We calculated the density and bulk modulus of 6 crystals of space group Pm with Stillinger-Weber, using LAMMPS. The results are collected in the table.

```
crystal,density (g/cm³),bulk modulus (GPa)
Zn5CdHg2Se8,6.219,63
Zn5CdHg2Te8,6.382,50
CdHg3Te2Se2,7.609,47
Cd3HgTe3S,6.287,47
Zn2Hg4Te3Se3,7.441,51
Zn5CdHg2S8,5.252,85
```

The highest density in the table belongs to CdHg3Te2Se2, at 7.609 g/cm³. The lowest belongs to Zn5CdHg2S8, at 5.252 g/cm³. As a rule, the bulk modulus is lower where the density is higher, though the rule is not strict. One exception is Zn2Hg4Te3Se3. Its density is higher than that of Cd3HgTe3S (7.441 g/cm³ against 6.287 g/cm³), and still its bulk modulus, at 51 GPa, is higher than that of Cd3HgTe3S, at 47 GPa. With a density of 6.219 g/cm³ for Zn5CdHg2Se8 and 6.287 g/cm³ for Cd3HgTe3S, the two are almost equal in density. Their bulk modulus, however, differs clearly: 63 GPa against 47 GPa. Going down a group in the series Zn5CdHg2S8 5.252 g/cm³, Zn5CdHg2Se8 6.219 g/cm³, Zn5CdHg2Te8 6.382 g/cm³, the density increases at every step. The 3 crystals that contain selenium have a mean density of 7.090 g/cm³. For the others, the mean is 5.974 g/cm³.